Results for crystals that contain titanium: band gaps

I've put the band gaps of 9 crystals that contain titanium into the table below. The figures come from HSE06 calculations run in VASP 6.6.1. Bear in mind that the structures were relaxed with a different method, r2SCAN, before these runs. The mean atomic mass isn't a calculated result, of course: it follows directly from the formula.

| crystal | structure | band gap (eV) | mean atomic mass (u) |
|---|---|---|---|
| CdTiO3 | I4/mcm | 3.2 | 41.7 |
| TiSiSnO6 | P1 | 5.2 | 32.3 |
| TiIrSb | half-Heusler | 1.7 | 120.6 |
| TiSiO4 | Cmmm | 2.7 | 23.3 |
| SrTiBi2O6 | R32 | 1.6 | 64.9 |
| TiZnH6 | R-3m | 0.0 | 14.9 |
| Ba2ZrTiSe6 | Fm-3m | 0.3 | 88.8 |
| TiGeO4 | Pnc2 | 4.1 | 30.7 |
| Hf3TiO8 | Amm2 | 4.4 | 59.3 |

The band gap ranges from 0.0 eV for TiZnH6 up to 5.2 eV for TiSiSnO6. The band gap and the mean atomic mass seem to vary quite independently of each other in these crystals. The mean band gap is 3.5 eV for the 6 crystals that contain oxygen and 0.7 eV for all the others.